Density and volume per atom of crystals of two elements

For 14 crystals of two elements, the density and volume per atom were calculated with r2SCAN in VASP 6.6.1. The results are listed in the table below. The mean atomic mass is not a calculated result. It follows directly from the chemical formula.

| crystal | structure | mean atomic mass (u) | density (g/cm³) | volume per atom (Å³) |
|---|---|---|---|---|
| Al2Ni | I4/mmm | 38 | 4.78 | 13.0 |
| GeB | Iba2 | 42 | 5.22 | 13.3 |
| SiGe | R3 | 50 | 4.31 | 19.4 |
| Zn3P2 | P-3m1 | 52 | 5.17 | 16.6 |
| ZrS2 | P4_2/nmc | 52 | 4.13 | 20.8 |
| SiSe2 | P3_121 | 62 | 4.01 | 25.7 |
| CdO | rock salt | 64 | 8.09 | 13.2 |
| Ru2Ge3 | P-4c2 | 84 | 9.13 | 15.3 |
| AuF | I4_1/amd | 108 | 9.34 | 19.2 |
| Ag2Te | Cmcm | 114 | 7.11 | 26.7 |
| FePt | R-3m | 125 | 14.90 | 14.0 |
| Ta7Cu6 | R-3m | 127 | 14.09 | 14.9 |
| HfPd | Cmcm | 142 | 12.88 | 18.4 |
| AuPd | Imma | 152 | 15.54 | 16.2 |

There is a general tendency for the density to be higher where the mean atomic mass is higher. Compare SiSe2 (mean atomic mass 62 u, density 4.01 g/cm³) with GeB (mean atomic mass 42 u, density 5.22 g/cm³). The mean atomic mass is higher for SiSe2, but the density is lower, contrary to the tendency. Density is mean atomic mass divided by volume per atom. For SiSe2 the mean atomic mass is larger than for GeB, but the volume per atom is larger still: 25.7 Å³ against 13.3 Å³. Therefore SiSe2 is less dense. AuPd has the highest density in the table (15.54 g/cm³). The lowest density is found for SiSe2 (4.01 g/cm³).